We use Elk to calculate, with LDA, the density of states near the Fermi level and Fermi velocity of 13 crystals of two elements. The table collects the results. All structures here are relaxed beforehand with PBE+D3(BJ).

| crystal | DOS within 0.2 eV of the Fermi level (states/eV per atom) | mean Fermi velocity (×10⁵ m/s) |
|---|---|---|
| BiTe (rock salt) | 0.78 | 12.12 |
| TaS2 (R3m) | 0.75 | 2.79 |
| InS (zinc blende) | 0.58 | 4.62 |
| RhTe2 (CdI2 type) | 0.54 | 6.58 |
| FeS (P4/nmm) | 0.54 | 3.06 |
| TaSe2 (CdI2 type) | 0.49 | 5.69 |
| InSe (rock salt) | 0.49 | 8.65 |
| PdTe2 (CdI2 type) | 0.48 | 6.77 |
| TaS2 (CdI2 type) | 0.48 | 5.49 |
| GaSe (rock salt) | 0.40 | 10.19 |
| MoSe2 (CdI2 type) | 0.37 | 3.83 |
| HfTe2 (CdI2 type) | 0.31 | 5.18 |
| GaSe (NiAs type) | 0.28 | 8.72 |

Across the table, the density of states near the Fermi level and the Fermi velocity vary without a clear pattern between them. The 5 crystals that contain selenium have a mean density of states near the Fermi level of 0.41 states/eV per atom, while the others average 0.56 states/eV per atom. Of all entries, BiTe shows the highest density of states near the Fermi level (0.78 states/eV per atom), while GaSe (NiAs type) shows the lowest density of states near the Fermi level (0.28 states/eV per atom).